### Films that contain platinum and their calculated work function and density of states near the Fermi level

We calculated the work function and density of states near the Fermi level of 11 films that contain platinum with r2SCAN, using the unnamed plane-wave code, and the results are collected in the following table. The crystal structures had previously been relaxed with PBE.

```
crystal            crystal structure                     film  work function (eV)  DOS within 0.2 eV of the Fermi level (states/eV per atom)
Al6Ni2Cu4Pt3(001)                  –  13 Å, Ni at the surface               4.221                                                      0.299
Pt2SiGe(010)                  Pmc2_1                   12.2 Å               4.682                                                      0.410
GaHg2PtPb2(11-20)               R-3m                    9.5 Å               4.200                                                      0.390
PtTeSe(11-20)                   P3m1                    7.8 Å               5.058                                                      0.604
Al3Cu4AgPt2(010)                  Cm                    6.3 Å               4.557                                                      0.438
TiPt8(001)                    I4/mmm                    3.9 Å               5.529                                                      1.142
Ti2Pt2Si3Ge(010)                   –   9 Å, Ge at the surface               4.680                                                      0.523
ZnAgPt2(110)                  P4/mmm                    6.1 Å               4.914                                                      0.516
Mg2PdPt(010)                    C2/m                    9.0 Å               3.845                                                      0.408
PdPtF6(11-20)                    R-3                    5.3 Å               8.059                                                      1.116
PtSb2(10-10)                   P-3m1                    6.9 Å               4.632                                                      0.617
```

The work function is largest for PdPtF6(11-20) (8.059 eV) and smallest for Mg2PdPt(010) (3.845 eV). For most of the crystals, a larger work function goes together with a higher density of states near the Fermi level. One departure from the trend involves ZnAgPt2(110) and PtSb2(10-10): ZnAgPt2(110) has the larger work function of the two (4.914 eV versus 4.632 eV) but the lower density of states near the Fermi level (0.516 states/eV per atom versus 0.617 states/eV per atom).